Densities of crystals that contain yttrium

Here we compare densities for 8 crystals that contain yttrium. The values come from calculations with PBE+D3(BJ), run in the unnamed plane-wave code. Unlike the other values, the mean atomic mass is not computed. It is read off the formula.

| crystal | structure | mean atomic mass (u) | density (g/cm³) |
|---|---|---|---|
| YTe | WC type | 108.3 | 6.318 |
| YCu | CsCl type | 76.2 | 6.300 |
| YPt2S4 | P-3m1 | 86.8 | 7.783 |
| YSb | rock salt | 105.3 | 6.086 |
| Y2CF2 | P-3m1 | 45.6 | 5.157 |
| YN | rock salt | 51.5 | 5.915 |
| Y2N | P4/mmm | 63.9 | 5.448 |
| YZr2 | R-3m | 90.5 | 6.032 |

Compare the two ends. YPt2S4 shows the highest density, 7.783 g/cm³. Y2CF2 shows the lowest density, 5.157 g/cm³. Look at density and mean atomic mass side by side. A higher density usually comes with a higher mean atomic mass.

One exception is YCu compared with YZr2. The density of YCu is higher (6.300 g/cm³ against 6.032 g/cm³). Its mean atomic mass, 76.2 u, is still lower than the 90.5 u of YZr2. Although its atoms are heavier, YZr2 is less dense than YCu. The reason lies in the volumes. Each atom in YZr2 takes up 24.90 Å³, each in YCu only 20.09 Å³. Dividing mean atomic mass by volume per atom gives the density. By density, YTe and YCu are almost equal (6.318 g/cm³ and 6.300 g/cm³). By mean atomic mass, they are not: 108.3 u against 76.2 u.